**Mean nearest-neighbour distance, minimum direct gap and formation energy of crystals of space group I-4m2**

For 9 crystals of space group I-4m2 we have calculated the mean nearest-neighbour distance, minimum direct gap and formation energy with PBEsol, and the runs were done in VASP. The results are tabulated below.

| crystal | mean nearest-neighbour distance (Å) | minimum direct gap (eV) | formation energy (eV/atom) |
|---|---|---|---|
| B3Sb2As | 2.183 | 0.67 | 0.29 |
| KLiZnTe2 | 2.904 | 1.59 | −0.82 |
| BeCd2Te2S | 2.506 | 0.93 | −0.41 |
| NbInO4 | 2.002 | 2.40 | −2.28 |
| Cd5TeS4 | 2.562 | 0.46 | −0.55 |
| Si2GeC3 | 1.905 | 2.02 | −0.05 |
| ScGeSe2I | 2.667 | 0.85 | −0.79 |
| SiSn2PbO8 | 1.880 | 0.21 | −1.57 |
| Si2PbC3 | 1.963 | 1.04 | 0.44 |

Of the crystals listed, NbInO4 has the largest minimum direct gap, at 2.40 eV, whilst SiSn2PbO8 has the smallest, at 0.21 eV. Sorting by formation energy does not bring the minimum direct gap into any recognisable order here.